The 8 point defects in crystals that contain sulfur in the table below are compared by their gap between filled and empty levels and maximum atomic spin moment, which were computed with VASP at the PBE level. The crystal structures used here had already been relaxed with PBEsol before these calculations were carried out.

| crystal | crystal structure | defect | gap between filled and empty levels (eV) | max. spin moment of an atom (μB) |
|---|---|---|---|---|
| MoS2 | – | Br-doped, sheet, cell of 36 atoms | 0.0 | 0.216 |
| Mo4Se7S | – | Mo vacancy (next to 6 Se), sheet, cell of 35 atoms | 0.0 | 0.167 |
| ZrSn3S8 | R-3m | P-doped, cell of 24 atoms | 0.0 | 0.202 |
| MnSO4 | Cmcm | 12.5% N | 0.0 | 4.087 |
| PbS | rock salt | S-on-Pb antisite, cell of 32 atoms | 0.0 | 0.528 |
| In2CS | P3m1 | Ti-doped, +1% biaxial strain in the (0001) plane, cell of 36 atoms | 0.0 | 0.628 |
| BaNa4S2I2 | P4/mmm | 25% Te | 0.0 | 0.264 |
| Rb2GeS3 | C2/m | 5.56% Br | 0.3 | 0.226 |

For these crystals, the maximum atomic spin moment and the gap between filled and empty levels vary without any clear connection to each other. At 4.087 μB, the maximum atomic spin moment of MnSO4 with 12.5% N is the largest in the table, whereas the Mo vacancy in Mo4Se7S has the smallest maximum atomic spin moment, with 0.167 μB.